Calculated band gap and effective hole mass of crystals that contain tellurium

The table collects calculated band gap and effective hole mass for 7 crystals that contain tellurium. The method was LDA, and the program GPAW 26.7.0. The geometries were not relaxed with the method used here but beforehand with rVV10. Note the difference in kind: the mean atomic mass comes from the formula, not from the calculations.

| crystal | structure | mean atomic mass (u) | band gap (eV) | hole mass (mₑ) |
|---|---|---|---|---|
| Ge4Te3S | Pm | 88 | 0.358 | 0.18 |
| PTeS2 | P1 | 56 | 0.658 | 1.02 |
| ScGe2SbTe5 | P3m1 | 106 | 0.419 | 0.19 |
| Pb4TeSeS2 | Pm | 137 | 0.324 | 0.21 |
| Sn4TeSeS2 | Pm | 93 | 0.516 | 0.71 |
| Ge4Te2SeS | Pm | 82 | 0.660 | 0.52 |
| Mo4Te3Se4S | Pm | 93 | 0.642 | 1.12 |

No crystal in the table exceeds Ge4Te2SeS in band gap, which reaches 0.660 eV there, and none falls below Pb4TeSeS2, at 0.324 eV. By and large, the band gap falls as the mean atomic mass rises in this table, so that a higher mean atomic mass usually means a smaller band gap. The tendency has exceptions. One is Sn4TeSeS2, which has a higher mean atomic mass than Ge4Te3S (93 u against 88 u) but a band gap of 0.516 eV, larger than the 0.358 eV of Ge4Te3S.